Listed below are the gap between filled and empty levels and defect formation energy of 8 point defects in crystals that contain copper, as obtained from calculations at the LDA level with CP2K 2026.2.

| crystal | crystal structure | defect | gap between filled and empty levels (eV) | defect formation energy (eV) |
|---|---|---|---|---|
| AlInCu2O4 | P-3m1 | Al-on-In antisite, cell of 32 atoms | 0.86 | -4.574 |
| GaCu2BSe4 | I-4 | Ga-on-B antisite, cell of 32 atoms | 0.92 | -0.871 |
| In2Cu2SeS3 | C2 | Se-on-S antisite (site 2 of 2), cell of 32 atoms | 0.03 | 0.445 |
| Cu2ZnSnS4 | I-42m | Cu vacancy, cell of 31 atoms | 0.00 | 0.864 |
| CuBiSCl2 | Cmcm | S interstitial, cell of 31 atoms | 0.67 | 1.034 |
| GaCuSe2 | I-42d | Ga-on-Cu antisite, cell of 32 atoms | 0.00 | 1.591 |
| CuI | zinc blende | I vacancy, cell of 31 atoms | 0.00 | 2.993 |
| CuP2 | P2_1/c | P interstitial, cell of 25 atoms | 0.00 | 2.997 |

For most pairs of crystals in the table, the one with the higher defect formation energy has the smaller gap between filled and empty levels. An exception is the Ga-on-B antisite in GaCu2BSe4. Its defect formation energy (-0.871 eV) is higher than that of the Al-on-In antisite in AlInCu2O4 (-4.574 eV), yet its gap between filled and empty levels, 0.92 eV, is larger than the 0.86 eV of the Al-on-In antisite in AlInCu2O4.

Defect energies are given for neutral defects, taking the pure elements as the source and sink of exchanged atoms.